Below are the ionisation energy, minimum direct gap and electron affinity of 9 films that contain aluminium. These were computed, not measured. We used LAK as run in VASP. We did not relax the structures here. That had been done earlier with PBE.

```
crystal            crystal structure    film  ionisation energy (eV)  minimum direct gap (eV)  electron affinity (eV)
Al2GaAs2P(010)                  Imm2   6.0 Å                     5.7                      1.1                    4.73
AlB2N3(100)                     Imm2   5.5 Å                     6.0                      3.4                    2.84
AlGaInP3(010)                     Cm   6.0 Å                     5.8                      1.3                    4.70
AlSb(110)                zinc blende  13.2 Å                     5.0                      1.7                    3.93
Al2SbAs(11-20)                   R3m   4.2 Å                     5.6                      2.2                    3.53
Al2PN(11-20)                    P3m1   8.7 Å                     5.4                      1.8                    3.59
Al4InAs2P3(11-20)                R3m   6.0 Å                     5.7                      0.9                    4.85
Al2O3(10-11)                    R-3c   4.0 Å                     7.5                      4.1                    3.55
TaAlO4(110)                     C2/m  10.9 Å                     7.3                      4.4                    3.02
```

A larger minimum direct gap generally went with a smaller electron affinity. This was a tendency, not a strict rule. Al2O3(10-11) went against this. Its minimum direct gap was larger than that of AlB2N3(100) (4.1 eV against 3.4 eV). Yet its electron affinity was larger: 3.55 eV against 2.84 eV. The 4 crystals that contain phosphorus had a mean minimum direct gap of 1.3 eV. The others averaged 3.2 eV. The minimum direct gap was largest for TaAlO4(110) (4.4 eV) and smallest for Al4InAs2P3(11-20) (0.9 eV).